A table of crystals of space group P2/m that contain tin with their lattice parameter c, lattice parameter b and density

The table lists 8 crystals of space group P2/m that contain tin with their lattice parameter c, lattice parameter b and density. All values were calculated with PBE in Quantum ESPRESSO.

```
crystal         c (Å)   b (Å)  density (g/cm³)
GeSnPb2Cl8     8.4916  4.9210              4.4
CuAuSnBi       7.6998  4.4466             10.7
Ni3Ag3Au2Sn4   8.4102  4.2240             10.4
Cu3Ag3Au2Sn4   8.7242  4.0119              9.8
NbSnTe2Se2     7.1379  3.7252              5.9
Ba4SnPbO8     10.7277  3.5842              6.6
LiSn           7.7747  3.2397              5.0
SiSn3O8        9.4075  3.1239              6.2
```

The density ranges from 4.4 g/cm³ for GeSnPb2Cl8 to 10.7 g/cm³ for CuAuSnBi. The lattice parameter b says little about the density here. The two do not follow each other in any clear way.